For 9 crystals that contain oxygen I ran SevenNet-l3i5 calculations in SevenNet 0.13.0. The table gives the resulting density, elastic constant C12, elastic constant C44 and elastic constant C13.

| crystal | density (g/cm³) | C12 (GPa) | C44 (GPa) | C13 (GPa) |
|---|---|---|---|---|
| InIrO4 (I4_1md) | 8.4 | 53.6 | 64 | 152 |
| LuScBi2O6 (P3m1) | 8.8 | 155.6 | 56 | 115 |
| Sc2ZnPbO6 (P-6m2) | 5.9 | 167.1 | 55 | 101 |
| CdO (P6_3mc) | 6.2 | 93.1 | 18 | 79 |
| Ba2GePbO6 (P4/mmm) | 7.4 | 66.6 | 71 | 56 |
| SrTiO3 (R3m) | 4.9 | 85.1 | 25 | 54 |
| Sr3LiSbO6 (R-3c) | 5.1 | 70.7 | 40 | 41 |
| SnPbBi2O6 (R-3) | 8.2 | 66.8 | 29 | 28 |
| GeO2 (P3_221) | 4.0 | 21.3 | 34 | 25 |

The elastic constant C13 is highest for InIrO4, with 152 GPa, and lowest for GeO2, with 25 GPa. The density and the elastic constant C13 tend to rise together in this table. Compare SnPbBi2O6 and Sc2ZnPbO6. The density of SnPbBi2O6 is higher (8.2 g/cm³ against 5.9 g/cm³), but its elastic constant C13, 28 GPa, is lower than that of Sc2ZnPbO6, 101 GPa.